Calculated mean nearest-neighbour distance and formation energy across crystals of three elements

For 8 crystals of three elements, we calculate the mean nearest-neighbour distance and formation energy with PBE, running the calculations in the unnamed code, and collect the results in the table below.

| crystal | structure | mean nearest-neighbour distance (Å) | formation energy (eV/atom) |
|---|---|---|---|
| YScSn | I4/mmm | 3.106 | -0.66 |
| GaIn5Sb6 | Cm | 2.797 | -0.12 |
| NaZn4Sb2 | R-3m | 2.768 | 0.01 |
| SiSn3S8 | Pmmm | 2.471 | -0.17 |
| Ba3Sn2O7 | I4/mmm | 2.255 | -2.27 |
| MgZn2O3 | P2_1/m | 2.134 | -1.74 |
| BaSrO4 | P4/mmm | 1.891 | -1.85 |
| MgSiO3 | Pnma | 1.853 | -2.58 |

Between MgSiO3, at -2.58 eV/atom, and NaZn4Sb2, at 0.01 eV/atom, lie the formation energies of all the other crystals. Crystals with a higher formation energy mostly have a larger mean nearest-neighbour distance as well. With a formation energy of 0.01 eV/atom, NaZn4Sb2 outranks YScSn at -0.66 eV/atom. Its mean nearest-neighbour distance, however, comes out smaller: 2.768 Å for NaZn4Sb2 against 3.106 Å for YScSn. Split the table in two: 4 crystals contain oxygen and average a formation energy of -2.11 eV/atom, and the remaining ones average -0.24 eV/atom.